Calculated effective electron mass and minimum direct gap for crystals that contain aluminium

Calculations with r2SCAN in VASP 6.6.1 supplied the effective electron mass and minimum direct gap shown for the 15 crystals that contain aluminium in this table.

```
crystal      structure  electron mass (mₑ)  minimum direct gap (eV)
LuAlO3            Imma                0.68                      5.2
ScAl2GaO6        P-3m1                0.46                      4.1
AlInO3             R-3                0.30                      3.5
Sc3Al3Ga2N8         Pm                0.31                      3.3
Zn3Al2S6            R3                0.25                      3.2
BaHfAl2O6       P4/mmm                0.58                      3.0
LaAl2BiO6        P-3m1                0.48                      3.0
GaAlP2          Pmc2_1                0.31                      1.9
BaAlGeH           P3m1                0.46                      1.4
Y6ScAlN8          R-3m                0.26                      1.2
AlGaIn2N4           Pm                0.14                      1.0
LaScAlN3          P3m1                0.33                      0.9
Al4GaB3As8          Cm                0.16                      0.8
AlGa4Sb5           R3m                0.03                      0.5
Al5BAs6           P3m1                0.12                      0.5
```

There is a broad tendency for the minimum direct gap to follow the effective electron mass, so that a larger effective electron mass mostly comes with a larger minimum direct gap. Compare LaScAlN3 with Zn3Al2S6. The former has the larger effective electron mass, 0.33 mₑ against 0.25 mₑ, but its minimum direct gap is smaller, 0.9 eV against 3.2 eV. At 0.68 mₑ, the effective electron mass of LuAlO3 is the largest listed, whereas that of AlGa4Sb5, at 0.03 mₑ, is the smallest. Taking only the 5 crystals that contain oxygen, the effective electron mass averages 0.50 mₑ, whereas the others average 0.24 mₑ.